**Calculated bulk modulus and formation energy for crystals of two elements**

This entry gives bulk modulus and formation energy for 9 crystals of two elements. The values come from r2SCAN+D3(BJ)-ATM calculations in the unnamed code.

| crystal | bulk modulus (GPa) | formation energy (eV/atom) |
|---|---|---|
| TaC (zinc blende) | 239.98 | −0.2351 |
| GaTe (P6_3/mmc) | 24.26 | −0.4213 |
| SrSi2 (P6/mmm) | 60.66 | −0.3845 |
| GaSe (P6_3/mmc) | 30.00 | −0.6832 |
| GaS (NiAs type) | 75.33 | −0.4538 |
| MgTe (rock salt) | 52.00 | −0.9993 |
| TaC (rock salt) | 345.95 | −0.7495 |
| GaS (R-3m) | 34.25 | −0.8269 |
| V2O5 (P-1) | 63.04 | −2.4347 |

There is no clear link between formation energy and bulk modulus here. The highest formation energy is that of TaC (zinc blende), at −0.2351 eV/atom. The lowest formation energy is that of V2O5, at −2.4347 eV/atom.